Here we look at 6 crystals that contain copper. Their density of states near the Fermi level, density and mean nearest-neighbour distance were calculated with PW91 in GPAW and are given in the table. Note for the mean atomic mass: it comes from the formula alone, not from the calculations.

```
crystal   structure  DOS within 0.2 eV of the Fermi level (states/eV per atom)  density (g/cm³)  mean atomic mass (u)  mean nearest-neighbour distance (Å)
ZnBe4Cu       F-43m                                                      0.153              4.8                 27.50                                2.278
ZnCu      CsCl type                                                      0.251              8.2                 64.46                                2.567
MnInCu2     Heusler                                                      0.356              8.3                 74.21                                2.686
Cu3Sn         Fm-3m                                                      0.214              8.7                 77.34                                2.674
Cu3Pt    Cu3Au type                                                      0.414             12.3                 96.43                                2.643
CuAgPt         P3m1                                                      0.379             13.4                122.17                                2.682
```

- The highest density of states near the Fermi level belongs to Cu3Pt (0.414 states/eV per atom). The lowest density of states near the Fermi level belongs to ZnBe4Cu (0.153 states/eV per atom).
- Crystals with a higher mean atomic mass mostly have a higher density of states near the Fermi level as well.
- The tendency does not hold everywhere. Compare Cu3Sn and ZnCu: the mean atomic mass is 77.34 u for Cu3Sn and 64.46 u for ZnCu, while the density of states near the Fermi level is 0.214 states/eV per atom for Cu3Sn and 0.251 states/eV per atom for ZnCu, so the density of states near the Fermi level of Cu3Sn is lower.